## Crystals that contain potassium and their calculated band gap, formation energy and density

Calculated values of the band gap, formation energy and density are reported for 12 crystals that contain potassium. VASP was used throughout, with TPSS as the method.

\begin{tabular}{lrrr}
\hline
crystal & band gap (eV) & formation energy (eV/atom) & density (g/cm³) \\
\hline
Rb2KAlF6 (Fm-3m) & 6.936 & -3.179 & 3.41 \\
KPbF3 (cubic perovskite) & 3.132 & -2.425 & 4.48 \\
KCaNbWO6 (F-43m) & 0.000 & -2.422 & 5.85 \\
KCdF3 (cubic perovskite) & 3.336 & -2.409 & 3.93 \\
K2PtBr6 (Fm-3m) & 1.370 & -1.064 & 4.18 \\
KGeI3 (cubic perovskite) & 0.563 & -0.868 & 4.00 \\
KBiS2 (R-3m) & 1.550 & -0.849 & 4.67 \\
KSnSb (P6\_3mc) & 0.359 & -0.360 & 4.13 \\
KPb2 (cubic Laves) & 0.000 & -0.117 & 6.94 \\
KIn3 (Fm-3m) & 0.000 & 0.015 & 5.56 \\
KGaIn2 (F-43m) & 0.000 & 0.054 & 5.28 \\
KZn2 (cubic Laves) & 0.000 & 0.216 & 4.06 \\
\hline
\end{tabular}

The density ranges from 3.41 g/cm³ for Rb2KAlF6 to 6.94 g/cm³ for KPb2. In most cases, the density is lower where the band gap is larger. This tendency does not hold for KBiS2 and KZn2. Although KBiS2 has the larger band gap of the two (1.550 eV against 0.000 eV), its density, 4.67 g/cm³, is higher than that of KZn2, 4.06 g/cm³. A mean density of 3.94 g/cm³ is obtained for the 3 crystals that contain fluorine, and one of 4.96 g/cm³ for the remaining crystals.